Minimum direct gaps of crystals of three elements

Here are 9 crystals of three elements. The columns show minimum direct gaps. These are calculated values. The method is r2SCAN+D3(BJ), and the program is GPAW. The mean atomic mass is known from the formula alone. The calculations do not produce it.

```
crystal	mean atomic mass (u)	minimum direct gap (eV)
GeSnSe4 (P2/m)	84.54	0.53
ZnIn2S4 (P6_3mc)	60.47	0.58
AlIn3As4 (Pmm2)	83.89	0.69
Zn2TeSe (P3m1)	84.33	1.08
SiPCl (Cc)	31.50	1.08
Hf4Se3S5 (Cm)	92.60	1.13
ZnSnO2 (I4mm)	54.02	1.75
MgCdSe2 (P3m1)	73.66	1.95
Ga2HgS4 (I-4)	66.90	2.14
```

Compare the minimum direct gap with the mean atomic mass. No clear pattern appears. The top value of the minimum direct gap belongs to Ga2HgS4: 2.14 eV. The bottom value belongs to GeSnSe4: 0.53 eV.